### The effective electron mass and mean nearest-neighbour distance of selected crystals of space group P4/mmm, as calculated

For 11 crystals of space group P4/mmm, we report the effective electron mass and mean nearest-neighbour distance as obtained from calculations with PBEsol, run in Quantum ESPRESSO 7.5. No calculation is needed for the mean atomic mass, which is obtained from the composition given by the formula.

```
crystal     electron mass (mₑ)  mean atomic mass (u)  mean nearest-neighbour distance (Å)
HfAl2PbO6                0.476                    54                                1.982
ZrAl2PbO6                0.684                    45                                1.986
AlPb2SbO6                0.334                    66                                2.087
MgCdF4                   0.444                    35                                2.209
Sr3ZrHf2O9               0.508                    57                                2.225
Sr2ZrHfO6                0.499                    54                                2.226
MgPbF4                   0.908                    51                                2.278
HfPbSO2                  0.168                    90                                2.319
Ca2TeS                   0.310                    60                                3.000
Tl2IBr                   0.309                   154                                3.365
CsRbPb2I6                0.152                   139                                3.382
```

Among the crystals listed, the largest mean nearest-neighbour distance belongs to CsRbPb2I6 (3.382 Å) and the smallest mean nearest-neighbour distance to HfAl2PbO6 (1.982 Å). Across the table, crystals with a larger mean nearest-neighbour distance tend to have a higher mean atomic mass as well, although the trend is not strict. Set against AlPb2SbO6, MgPbF4 breaks the pattern: with 2.278 Å its mean nearest-neighbour distance is larger than the 2.087 Å of AlPb2SbO6, but with 51 u its mean atomic mass is lower than the 66 u of AlPb2SbO6.